Listed here are 12 crystals that contain palladium together with their volume per atom, formation energy and density, as calculated in VASP at the PBE level.

```
crystal      structure  volume per atom (Å³)  formation energy (eV/atom)  density (g/cm³)
PdReAs           P-62m                15.052                      0.3451            13.52
Ag4Pd             Ccce                19.388                      0.2072             9.21
PdPt2Mo3Si3       P3m1                17.602                     -0.0163             9.11
Pd2Pt             Cmmm                15.351                     -0.0206            14.71
Mn2FePd9        P4/mmm                14.927                     -0.1894            10.42
InCuPd            P3m1                16.329                     -0.1978             9.65
PdIr3SiGe         Pmma                14.586                     -0.2010            14.87
CoPdSi4         P4/mmm                14.398                     -0.3542             5.34
RbKPd3Te4         Fdd2                32.328                     -0.6368             5.45
Ba2Pd4Ge3P        P4mm                21.324                     -0.6419             7.39
Y4InPd4Bi         P4/m                22.770                     -0.8769             8.06
Li4PdPtF12        R-3m                14.298                     -1.9243             3.60
```

PdReAs has the highest formation energy in the table, at 0.3451 eV/atom, while Li4PdPtF12 has the lowest, at -1.9243 eV/atom. The formation energy and the density tend to go up and down together across the table. The tendency does not hold for PdIr3SiGe and Ag4Pd. Although PdIr3SiGe has a higher density (14.87 g/cm³, against 9.21 g/cm³ for Ag4Pd), its formation energy of -0.2010 eV/atom is lower than the 0.2072 eV/atom of Ag4Pd. The densities are probably slightly low, since PBE usually gives volumes a little larger than measured.